Calculations with PET-OMAD-S in UPET give the isotopically pure lattice thermal conductivity at 300 K and maximum zone-centre phonon frequency without LO shift shown here. The set holds 11 crystals that contain mercury.

\begin{tabular}{lrrr}
\hline
crystal & structure & lattice thermal conductivity at 300 K, single isotopes (W/(m K)) & max. phonon at Γ, no LO shift (cm⁻¹) \\
\hline
CdHg2SeS2 & Cmc2\_1 & 0.75 & 280.7 \\
ZnCdHgSe3 & Imm2 & 1.31 & 201.4 \\
Cd2HgS3 & Imm2 & 2.39 & 287.5 \\
CdHgTeSe & Pmm2 & 0.81 & 169.4 \\
ZnCdHgTe3 & Imm2 & 1.42 & 174.3 \\
ZnHgSe2 & Pmn2\_1 & 1.17 & 215.2 \\
HgCdTe2 & P3m1 & 1.30 & 142.7 \\
Cd3HgSe4 & P3m1 & 1.76 & 190.8 \\
Zn3HgSeS3 & P3m1 & 3.07 & 327.7 \\
CdHgS2 & P3m1 & 2.21 & 290.2 \\
Mg3HgS4 & P-4m2 & 3.44 & 377.3 \\
\hline
\end{tabular}

In most cases, the maximum zone-centre phonon frequency without LO shift is higher when the isotopically pure lattice thermal conductivity at 300 K is higher. This is a tendency, not a law. Take ZnCdHgTe3 and CdHg2SeS2. ZnCdHgTe3 has the higher isotopically pure lattice thermal conductivity at 300 K, 1.42 W/(m K) against 0.75 W/(m K). But its maximum zone-centre phonon frequency without LO shift is lower, 174.3 cm⁻¹ against 280.7 cm⁻¹.